## Lattice parameters a of crystals of space group R-3m that contain antimony

The lattice parameters a shown for these 13 crystals of space group R-3m that contain antimony are calculated values, obtained with LDA in GPAW 26.7.0. One column stands apart: the mean atomic mass follows from the composition, not from the calculations.

```
crystal     a (Å)  mean atomic mass (u)
NaSbN2      3.140                 43.19
Al2SbP      3.652                 51.67
Mn2Co4SiSb  4.005                 61.93
Mn2Co4GeSb  4.052                 67.50
Sb2S3       3.843                 67.94
Mn2Co4SnSb  4.137                 73.26
GaSb        4.281                 95.74
Sb2Se3      3.985                 96.09
Sb2TeSe2    4.074                105.81
Sb2Te2Se    4.150                115.54
Sb          4.283                121.76
Sb2Te3      4.236                125.26
TlSbTe2     4.377                145.34
```

NaSbN2 has the smallest lattice parameter a in the set, 3.140 Å, while that of TlSbTe2 is the largest, at 4.377 Å. In most rows, mean atomic mass and lattice parameter a move together: a higher mean atomic mass usually comes with a larger lattice parameter a. Sb2S3 and Mn2Co4SiSb do not fit the pattern. The mean atomic mass of Sb2S3, 67.94 u, is higher than that of Mn2Co4SiSb, 61.93 u, but its lattice parameter a is smaller: 3.843 Å versus 4.005 Å. Sb2Se3 and Mn2Co4GeSb also go against the trend: Sb2Se3 has the higher mean atomic mass, 96.09 u against 67.50 u, yet its lattice parameter a is smaller than that of Mn2Co4GeSb, 3.985 Å against 4.052 Å. Down a group, the lattice parameter a grows at each step in this series: Mn2Co4SiSb 4.005 Å, Mn2Co4GeSb 4.052 Å, Mn2Co4SnSb 4.137 Å.